Computed formation energy and density of states near the Fermi level of crystals of three elements

Calculated values of the formation energy and density of states near the Fermi level are reported for 10 crystals of three elements. All calculations were performed with SIESTA at the PBEsol level.

| crystal | structure | formation energy (eV/atom) | DOS within 0.2 eV of the Fermi level (states/eV per atom) |
|---|---|---|---|
| GeSn2C | Pmn2_1 | 0.562 | 0.1 |
| Cd3TeSe2 | Immm | -0.419 | 0.2 |
| TaSnS2 | P6_3/mmc | -1.070 | 0.3 |
| Ta3NbC4 | Cmmm | -0.711 | 0.3 |
| TiVC2 | P4/mmm | -0.761 | 0.4 |
| Nb5CN4 | R-3m | -1.273 | 0.5 |
| Mn3CdGe2 | P6/mmm | 0.119 | 0.7 |
| NiAgO2 | P-4m2 | -0.490 | 0.7 |
| Fe6CoPd | Amm2 | 0.043 | 0.7 |
| Nb6AlIn | Pm-3 | -0.081 | 1.4 |

For the crystals considered here, density of states near the Fermi level and formation energy vary largely independently of each other. The highest formation energy is found for GeSn2C (0.562 eV/atom), the lowest for Nb5CN4 (-1.273 eV/atom).